Crystals that contain tin: density and volume per atom

The density and volume per atom shown for these 12 crystals that contain tin come from PBEsol calculations run in VASP 6.6.1. The column of mean atomic mass is taken from the formula of each crystal.

```
crystal     structure  density (g/cm³)  mean atomic mass (u)  volume per atom (Å³)
Ru2SnPb3O9     P4/mmm              9.5                 72.43                  12.7
Cu7Ag2Sn3        P3m1              9.4                 84.72                  15.0
Hf3SnO8          C2/m              8.8                 65.18                  12.3
HfZn4SnO8        P2/m              7.0                 49.05                  11.6
Ag2HgSnTe4       Pmm2              6.6                130.68                  33.0
Ti3SnC2      P6_3/mmc              6.1                 47.72                  13.0
GeSn5N8            Pm              5.9                 55.59                  15.6
Cd2SnPbP4         I-4              5.4                 84.33                  25.8
TiSn3Te4S4        R3m              5.2                 86.89                  27.6
Cs2PtSn2S4       Fmmm              4.7                 91.84                  32.1
MgSnSeC          Pmm2              4.7                 58.50                  20.6
MoSn3S8          R-3m              4.3                 59.05                  22.7
```

In most cases, a crystal with a higher mean atomic mass also has a larger volume per atom. Ru2SnPb3O9 has a higher mean atomic mass than GeSn5N8 (72.43 u against 55.59 u). Its volume per atom, at 12.7 Å³, is nevertheless smaller than the 15.6 Å³ of GeSn5N8. Ag2HgSnTe4 has the largest volume per atom in the table (33.0 Å³). The smallest belongs to HfZn4SnO8 (11.6 Å³).

Calculations of this kind do not show whether all of these crystals can be made, and some exist only on paper.